For 11 point defects in crystals that contain sulfur, the distance to the site's neighbours, change in volume per atom and substitution energy were calculated with LDA, using VASP 6.6.1. The values are given in the table below.

| crystal | crystal structure | defect | mean distance to neighbours (Å) | change in volume (%) | substitution energy (eV) |
|---|---|---|---|---|---|
| Mg6SeS5 | P3m1 | Sb-doped, cell of 48 atoms | 2.7068 | 1.01 | 3.4 |
| HfSeS | P3m1 | Bi-doped, +1.5% biaxial strain in the (0001) plane, cell of 27 atoms | 2.9347 | 0.90 | 3.2 |
| ZrHfS4 | P-3m1 | Al-doped, cell of 24 atoms | 2.4261 | -2.46 | 3.0 |
| In2S3 | R-3c | Hg-doped, cell of 30 atoms | 2.6635 | 0.28 | 2.3 |
| MgZn2S3 | P3m1 | Sn-doped, +1% biaxial strain in the (0001) plane, cell of 24 atoms | 2.7016 | 3.20 | 2.0 |
| SrLi2GeS4 | I-42m | Sb-doped, +0.8% biaxial strain in the (001) plane, cell of 32 atoms | 2.4543 | 1.49 | 2.0 |
| ZnCdSeS | R3m | I-doped, cell of 28 atoms | 2.8253 | 3.70 | 1.2 |
| K2PtS2 | Immm | Ga-doped, cell of 35 atoms | 2.3438 | 0.76 | 1.1 |
| Al2CdS4 | I-4 | Ga-doped, cell of 35 atoms | 2.2670 | 0.02 | 1.0 |
| CdCoSb2S2 | Pm | P-doped, cell of 24 atoms | 2.4400 | -0.15 | 1.0 |
| Mg4Se3S | R3m | Cl-doped, cell of 32 atoms | 2.6119 | 0.18 | 0.8 |

As a rule, the crystals with the larger change in volume per atom are also those with the larger distance to the site's neighbours. Sn-doped MgZn2S3 and Bi-doped HfSeS run against this tendency. Although Sn-doped MgZn2S3 has the larger change in volume per atom (3.20 %, compared with 0.90 % for Bi-doped HfSeS), its distance to the site's neighbours of 2.7016 Å is smaller than the 2.9347 Å of Bi-doped HfSeS. A further exception is given by Sb-doped SrLi2GeS4 and Hg-doped In2S3. The larger change in volume per atom is found for Sb-doped SrLi2GeS4 (1.49 % against 0.28 %), yet its distance to the site's neighbours (2.4543 Å) is smaller than that of Hg-doped In2S3 (2.6635 Å). The change in volume per atom ranges from -2.46 % for Al-doped ZrHfS4 to 3.70 % for I-doped ZnCdSeS.

Only neutral defects were considered, and the pure elements were taken as the source and sink of the exchanged atoms.